# Computed effective electron mass and band gap for crystals that contain zirconium

We ran PBE in CP2K on 7 crystals that contain zirconium. What came out is the effective electron mass and band gap you see in the table. The structures weren't relaxed with the same method. That was done beforehand with PBE+D3(BJ). One column doesn't come from the calculations: the mean atomic mass. You get that from the formula.

| crystal | structure | mean atomic mass (u) | electron mass (mₑ) | band gap (eV) |
|---|---|---|---|---|
| ZrSb2H2O6 | P-3m1 | 39.34 | 0.6 | 3.10 |
| ZrTe2O8 | P-3m1 | 43.13 | 0.6 | 2.75 |
| ZrGePb2O6 | Pmm2 | 67.42 | 0.7 | 1.97 |
| ZrHf2S6 | R-3 | 71.17 | 0.6 | 0.82 |
| ZrHf2S6 | P-3m1 | 71.17 | 0.6 | 0.75 |
| ZrHf3SeS7 | Cm | 77.51 | 0.5 | 0.64 |
| ZrHf3Se4S4 | P3m1 | 89.23 | 0.5 | 0.52 |

Which crystal has the largest band gap? That's ZrSb2H2O6, at 3.10 eV. The smallest belongs to ZrHf3Se4S4, at 0.52 eV. Put the mean atomic mass next to the band gap. Mostly, when one goes up, the other goes down. Average the band gap over the 4 crystals that contain sulfur. You get 0.68 eV. Over the rest, 2.61 eV.